The table below lists the maximum shift of a host atom and outward shift of the neighbours of 15 vanadium vacancies, calculated with r2SCAN in VASP.

| crystal | crystal structure | defect | max. shift of a host atom (Å) | mean outward shift of neighbours (Å) |
|---|---|---|---|---|
| MgV2O6 | C2/m | V vacancy, cell of 26 atoms | 0.85 | −0.072 |
| VTlAgF6 | F-43m | V vacancy, cell of 35 atoms | 0.78 | 0.318 |
| BiVO4 | I4_1/a | V vacancy, cell of 23 atoms | 0.72 | 0.579 |
| YV2InO8 | I-4 | V vacancy (site 1 of 2), cell of 23 atoms | 0.29 | 0.209 |
| TaNbV2O8 | Cmm2 | V vacancy (site 2 of 2), cell of 23 atoms | 0.26 | 0.178 |
| V3Si | Pm-3n | V vacancy, cell of 31 atoms | 0.19 | 0.011 |
| TaV2 | cubic Laves | V vacancy, cell of 23 atoms | 0.16 | −0.142 |
| Ta2NbVC4 | Pmm2 | V vacancy, cell of 31 atoms | 0.16 | 0.052 |
| ZrV2 | cubic Laves | V vacancy, cell of 23 atoms | 0.13 | −0.118 |
| ZrVF6 | Fm-3m | V vacancy, cell of 31 atoms | 0.11 | 0.099 |
| V3Ir | Pm-3n | V vacancy, cell of 31 atoms | 0.11 | −0.022 |
| TaVN2 | P-6 | V vacancy (site 3 of 3), cell of 35 atoms | 0.11 | 0.094 |
| TaVC2 | R-3m | V vacancy, cell of 27 atoms | 0.11 | 0.057 |
| NbVC | P3m1 | V vacancy, cell of 26 atoms | 0.08 | 0.082 |
| TiVC2 | R-3m | V vacancy, cell of 27 atoms | 0.08 | 0.065 |

Sorting by maximum shift of a host atom does not sort the crystals by outward shift of the neighbours in any clear way, so the two seem unrelated in this table.